# Films that contain oxygen: ionisation energy, band gap and electron affinity

This brief covers 9 films that contain oxygen. The ionisation energy, band gap and electron affinity in the table come from my PBE0@PBE calculations in GPAW. The geometries come from an earlier relaxation with r2SCAN.

```
crystal	crystal structure	film	ionisation energy (eV)	band gap (eV)	electron affinity (eV)
GeO2(0001)	P3_221	5.7 Å	9.865	4.7	5.13
NaIO4(001)	I4_1/a	8.8 Å	9.970	5.2	4.77
SiGeO4(100)	Cmmm	15.3 Å	9.745	5.6	4.10
SiO2(0001)	P3_221	7.3 Å	10.208	6.4	3.80
HfNbNO3(100)	P2_1	14.9 Å	8.231	4.8	3.43
NaNbO3(11-20)	R3c	8.2 Å	8.731	5.5	3.24
Ta2O5(010)	Cmmm	6.5 Å	7.219	4.5	2.77
Li2SiO3(110)	Cmc2_1	14.0 Å	7.449	6.6	0.86
La2SO2(10-11)	P-3m1	6.2 Å	5.840	5.1	0.73
```

Where the ionisation energy is higher, the electron affinity is usually larger too. I note an exception in SiO2(0001) and GeO2(0001). The ionisation energy is 10.208 eV for SiO2(0001) and 9.865 eV for GeO2(0001), and the electron affinity is 3.80 eV and 5.13 eV, so the electron affinity of SiO2(0001) is smaller.